### Calculated elastic constant C33, estimated Vickers hardness and longitudinal speed of sound for crystals of space group P3m1

The table lists elastic constant C33, estimated Vickers hardness and longitudinal speed of sound for 9 crystals of space group P3m1, calculated with PET-MAD-S 1.6 in UPET.

```
crystal	C33 (GPa)	estimated Vickers hardness (GPa)	longitudinal speed of sound (km/s)
GaInSb2	95.4	3.7	3.729
InBSbAs	178.3	5.9	4.521
AlInP2	152.9	5.5	5.738
Al8Sb3As2P3	141.7	5.4	5.662
AlGa2As2P	143.1	6.4	5.368
B4PN3	869.7	36.6	13.356
Al2InBAs4	177.6	6.0	5.272
Al2InBSb4	128.9	4.3	4.311
Ga3SbAs2	123.9	5.5	4.468
```

Crystals with a higher elastic constant C33 mostly have a higher estimated Vickers hardness. Not every pair follows this. For InBSbAs the elastic constant C33 is 178.3 GPa, for AlGa2As2P it is 143.1 GPa, yet the estimated Vickers hardness of InBSbAs, at 5.9 GPa, is lower than the 6.4 GPa of AlGa2As2P. Of all entries, B4PN3 has the highest estimated Vickers hardness at 36.6 GPa, while GaInSb2 has the lowest at 3.7 GPa.